Minimum optical phonon frequency, elastic constant C13, formation energy and shear modulus for crystals that contain iodine

This table holds minimum optical phonon frequency, elastic constant C13, formation energy and shear modulus of 10 crystals that contain iodine. None of it is measured. I calculated everything with PET-MAD-S 1.6 in UPET 0.3.1.

```json
[
  {"crystal": "NaCuICl", "structure": "P4/mmm", "min. optical phonon at Γ (cm⁻¹)": -108, "C13 (GPa)": 16.0, "formation energy (eV/atom)": -1.016, "shear modulus (GPa)": 15.0},
  {"crystal": "Cs2CuBiI6", "structure": "P4/mmm", "min. optical phonon at Γ (cm⁻¹)": -86, "C13 (GPa)": 12.7, "formation energy (eV/atom)": -1.045, "shear modulus (GPa)": 9.8},
  {"crystal": "CsGeI2Br", "structure": "P4/mmm", "min. optical phonon at Γ (cm⁻¹)": -120, "C13 (GPa)": 10.8, "formation energy (eV/atom)": -1.156, "shear modulus (GPa)": 11.8},
  {"crystal": "CaHgI3", "structure": "R3c", "min. optical phonon at Γ (cm⁻¹)": -53, "C13 (GPa)": 20.2, "formation energy (eV/atom)": -1.236, "shear modulus (GPa)": 3.8},
  {"crystal": "Cs2LiGaI6", "structure": "P4/mmm", "min. optical phonon at Γ (cm⁻¹)": -100, "C13 (GPa)": 7.3, "formation energy (eV/atom)": -1.290, "shear modulus (GPa)": 8.5},
  {"crystal": "Cs3RbLi2In2I12", "structure": "R3m", "min. optical phonon at Γ (cm⁻¹)": 17, "C13 (GPa)": 5.7, "formation energy (eV/atom)": -1.406, "shear modulus (GPa)": 6.4},
  {"crystal": "KNaI2", "structure": "R-3m", "min. optical phonon at Γ (cm⁻¹)": 54, "C13 (GPa)": 10.9, "formation energy (eV/atom)": -1.718, "shear modulus (GPa)": 8.6},
  {"crystal": "Cs2NaI3", "structure": "P-3m1", "min. optical phonon at Γ (cm⁻¹)": 35, "C13 (GPa)": 9.8, "formation energy (eV/atom)": -1.766, "shear modulus (GPa)": 4.8},
  {"crystal": "Na3ICl2", "structure": "P-3m1", "min. optical phonon at Γ (cm⁻¹)": 65, "C13 (GPa)": 17.1, "formation energy (eV/atom)": -1.915, "shear modulus (GPa)": 14.2},
  {"crystal": "La2I3Br3", "structure": "P-6", "min. optical phonon at Γ (cm⁻¹)": 59, "C13 (GPa)": 26.1, "formation energy (eV/atom)": -2.189, "shear modulus (GPa)": 14.1}
]
```

Crystals with a higher formation energy mostly have a lower minimum optical phonon frequency. Compare NaCuICl and CsGeI2Br. The formation energy of NaCuICl is higher (-1.016 eV/atom against -1.156 eV/atom), but its minimum optical phonon frequency, -108 cm⁻¹, is higher than that of CsGeI2Br, -120 cm⁻¹. The minimum optical phonon frequency ranges from -120 cm⁻¹ for CsGeI2Br to 65 cm⁻¹ for Na3ICl2. I report imaginary phonon frequencies as negative numbers here. Any such entry shows that the structure is not stable as given.